**Tantalum-doped crystals that contain silicon compared by change in volume per atom, distance to the site's neighbours and substitution energy**

Below are change in volume per atom, distance to the site's neighbours and substitution energy of 15 tantalum-doped crystals that contain silicon. None of the values is measured. They were computed in UPET with PET-MAD-S 1.6.

```
crystal   crystal structure                                                             defect  change in volume (%)  mean distance to neighbours (Å)  substitution energy (eV)
HfTiSi4                P2/c                                         Ta-doped, cell of 24 atoms                 0.113                           2.7226                    -0.005
ZrPt3Si4                 Pm  Ta-doped, −3% biaxial strain in the (001) plane, cell of 32 atoms                -0.664                           2.7261                     0.363
TiSi2                  Cmcm                                         Ta-doped, cell of 30 atoms                 0.257                           2.6839                     0.511
TiSi                   Cmmm                                         Ta-doped, cell of 32 atoms                 0.402                           2.7711                     0.698
Ti4Si3Ge               Fmmm                                         Ta-doped, cell of 32 atoms                 0.415                           2.7867                     0.774
NbSi2                P6_422                                         Ta-doped, cell of 27 atoms                -0.173                           2.6940                     0.211
ZrCuSiAs             P4/nmm                                         Ta-doped, cell of 32 atoms                -1.243                           2.7233                     1.573
MoSi2                P6_222                                         Ta-doped, cell of 27 atoms                 0.790                           2.6273                     0.260
YNbSi4                 Amm2                                         Ta-doped, cell of 30 atoms                -0.164                           2.7218                     0.328
Ti3VSi4                Pmmm                                         Ta-doped, cell of 32 atoms                 0.482                           2.7584                     0.756
NbSiC2               P6_3mc                                         Ta-doped, cell of 32 atoms                -0.006                           2.0570                    -0.141
YIr2Si2              P4/nmm                                         Ta-doped, cell of 30 atoms                -1.776                           3.1093                     3.016
W2MoSi6                C222                                         Ta-doped, cell of 36 atoms                 0.523                           2.6269                     0.099
BaSi2             CdI2 type                                         Ta-doped, cell of 27 atoms                -1.464                           2.7258                     2.889
Si3PbC4                P3m1                                         Ta-doped, cell of 32 atoms                -2.374                           2.0595                    -4.677
```

The change in volume per atom and the substitution energy show no clear relation in this table. A mean change in volume per atom of 0.334 % holds for the 5 crystals that contain titanium. The remaining ones average -0.655 %. Each defect is neutral. Its energy counts atoms as exchanged with the pure elements.